For 12 films that contain zinc, the electron affinity, minimum direct gap and ionisation energy were calculated in SIESTA 5.4.2 with RPBE, and the table collects the results. The geometries used here came from an earlier relaxation with PBEsol.

| crystal | crystal structure | film | electron affinity (eV) | minimum direct gap (eV) | ionisation energy (eV) |
|---|---|---|---|---|---|
| Ti3Zn2O8(0001) | R-3m | 4.7 Å | 3.56 | 2.692 | 6.247 |
| BaZnF4(110) | Cmc2_1 | 12.1 Å | 0.61 | 5.320 | 5.919 |
| ZnHgSeS(11-20) | P3m1 | 8.1 Å | 4.04 | 1.701 | 5.744 |
| ZnGeN2(010) | P2_1/c | 6.4 Å | 3.92 | 1.719 | 5.604 |
| MgZn3O4(010) | Cm | 4.9 Å | 3.10 | 2.211 | 5.312 |
| ZnHg4Se5(11-20) | R3m | 8.5 Å | 4.05 | 1.128 | 5.176 |
| ZnCdHgTe3(100) | Imm2 | 4.5 Å | 2.99 | 2.066 | 5.053 |
| ZnSnN2(11-20) | P3m1 | 6.8 Å | 4.64 | 0.259 | 4.883 |
| Mg5ZnO6(100) | C2/m | 6.3 Å | 1.33 | 3.551 | 4.717 |
| ZnSiN2(11-20) | R-3m | 7.1 Å | 3.75 | 0.394 | 4.142 |
| Mg4ZnO5(001) | Immm | 22.4 Å | 2.06 | 2.058 | 4.115 |
| NaZnSb(100) | P4/nmm | 4.4 Å | 2.30 | 0.845 | 3.034 |

Crystals with a larger electron affinity mostly had a smaller minimum direct gap. This did not hold for Ti3Zn2O8(0001) and Mg4ZnO5(001). Ti3Zn2O8(0001) had a larger electron affinity (3.56 eV, against 2.06 eV for Mg4ZnO5(001)), and yet its minimum direct gap was larger: 2.692 eV against 2.058 eV.

The tendency also failed for ZnGeN2(010) and NaZnSb(100). Here ZnGeN2(010) was the crystal with the larger electron affinity, 3.92 eV compared with 2.30 eV, and still its minimum direct gap was larger than that of NaZnSb(100): 1.719 eV against 0.845 eV. The mean minimum direct gap was 0.791 eV for the 3 crystals that contain nitrogen, against 2.397 eV for the rest.